For 10 films that contain selenium, the mean nearest-neighbour distance and surface energy were obtained from PBEsol calculations carried out in the unnamed code, and the results are compiled below.

```
crystal             crystal structure    film  mean nearest-neighbour distance (Å)  surface energy (J/m²)
Pb2TeSe(110)                   Pmc2_1   9.6 Å                                 2.97                   0.20
Sc2GeTe2Se2(010)                 Imm2   8.5 Å                                 2.66                   0.36
Sb4Te5Se(010)                      Cm   8.5 Å                                 2.75                   0.37
GaCdSbSe(11-20)                   R3m  15.1 Å                                 2.54                   0.42
TlCu2Se2(100)                  I4/mmm   5.7 Å                                 2.47                   0.44
Pb2SeS(10-10)                    R-3m   6.1 Å                                 2.74                   0.47
In2CuAgTe2Se2(100)                 C2  12.2 Å                                 2.52                   0.55
HfSe2(001)                     P2_1/c  16.2 Å                                 2.60                   0.72
Gd2SeO2(10-11)                  P-3m1   6.0 Å                                 2.26                   1.47
Ti3SeS2(010)                       Cm   6.5 Å                                 2.41                   1.72
```

A larger mean nearest-neighbour distance is generally accompanied by a lower surface energy, although the trend is not strict. This tendency is not followed by HfSe2(001) and TlCu2Se2(100). Although the mean nearest-neighbour distance of HfSe2(001) is larger (2.60 Å against 2.47 Å), its surface energy of 0.72 J/m² is higher than the 0.44 J/m² of TlCu2Se2(100). Pb2SeS(10-10) and GaCdSbSe(11-20) do not follow the tendency either. With 2.74 Å against 2.54 Å, the mean nearest-neighbour distance of Pb2SeS(10-10) is larger, but its surface energy is higher (0.47 J/m² against 0.42 J/m²). A mean surface energy of 0.37 J/m² is found for the 4 crystals that contain tellurium, and of 0.87 J/m² for the others. The surface energies range from 0.20 J/m² for Pb2TeSe(110) to 1.72 J/m² for Ti3SeS2(010).